## Change in volume per atom and distance to the site's neighbours, point defects in crystals that contain indium

Calculated with optB88-vdW in CP2K 2026.2: change in volume per atom and distance to the site's neighbours for 8 point defects in crystals that contain indium.

```
crystal     crystal structure                      defect  change in volume (%)  mean distance to neighbours (Å)
CaIn2Si2                 P4mm                      25% La                 1.031                           3.3092
In3CuP2Te2              P-4m2   S-doped, cell of 32 atoms                 1.001                           2.7002
In4PbTe3               I4/mcm                    16.7% Br                -0.006                           3.5945
Nb6AlIn                  Pm-3                    4.17% Ta                -0.109                           3.0594
In2SbAs                 I-42d   P-doped, cell of 32 atoms                -0.737                           2.6312
InAu2Bi                 P-6m2                    12.5% Ag                -0.787                           2.9539
YSc2InN4                 Pmmm  Ga-doped, cell of 32 atoms                -1.601                           2.2449
GaIn5As4P2                 Cm  Al-doped, cell of 24 atoms                -2.172                           2.4676
```

- Change in volume per atom is largest for CaIn2Si2 with 25% La (1.031 %) and smallest for Al-doped GaIn5As4P2 (-2.172 %).
- Change in volume per atom tends to be larger where distance to the site's neighbours is larger.
- Compare Nb6AlIn with 4.17% Ta and S-doped In3CuP2Te2. Nb6AlIn with 4.17% Ta has a larger distance to the site's neighbours (3.0594 Å vs 2.7002 Å), but its change in volume per atom is smaller: -0.109 % vs 1.001 %.